### Crystals that contain nitrogen and their calculated density, mean nearest-neighbour distance and density of states near the Fermi level

The table below lists the density, mean nearest-neighbour distance and density of states near the Fermi level of 19 crystals that contain nitrogen, all calculated with rev-vdW-DF2 in CP2K 2026.2.

| crystal | structure | density (g/cm³) | mean nearest-neighbour distance (Å) | DOS within 0.2 eV of the Fermi level (states/eV per atom) |
|---|---|---|---|---|
| B4Sb2AsN | R3m | 5.34 | 1.9743 | 0.10 |
| BaRuN2 | R3m | 6.35 | 2.0545 | 0.57 |
| TaN | P-62m | 14.33 | 2.0804 | 0.09 |
| SrZn2N2 | P2/m | 5.45 | 2.1108 | 0.21 |
| TiMoN2 | P4/mmm | 7.23 | 2.1421 | 0.60 |
| HfTiN2 | Pmmn | 9.95 | 2.1618 | 0.36 |
| ZrW2N3 | P-3m1 | 12.95 | 2.1681 | 0.47 |
| TiNbN2 | Pmm2 | 6.75 | 2.1831 | 0.61 |
| MoN | WC type | 8.93 | 2.1900 | 0.56 |
| TaWN2 | P-6m2 | 15.61 | 2.2007 | 0.41 |
| TaNbN | P4/nmm | 12.25 | 2.2125 | 0.58 |
| Hf3TaN4 | P4/mmm | 14.26 | 2.2237 | 0.30 |
| ZrHf4N5 | R-3m | 12.59 | 2.2437 | 0.30 |
| ZrNbN2 | P4/mmm | 7.76 | 2.2456 | 0.45 |
| ZrHf3N4 | P4/mmm | 12.15 | 2.2501 | 0.30 |
| Hf3N2 | R-3m | 13.57 | 2.2618 | 0.32 |
| NbBrN | P3m1 | 5.77 | 2.2927 | 1.15 |
| Al4Sb2AsN | R3m | 3.93 | 2.3380 | 0.17 |
| La2BiN | P4/nmm | 7.40 | 2.6467 | 0.15 |

We see no clear connection between the density and the mean nearest-neighbour distance among these crystals.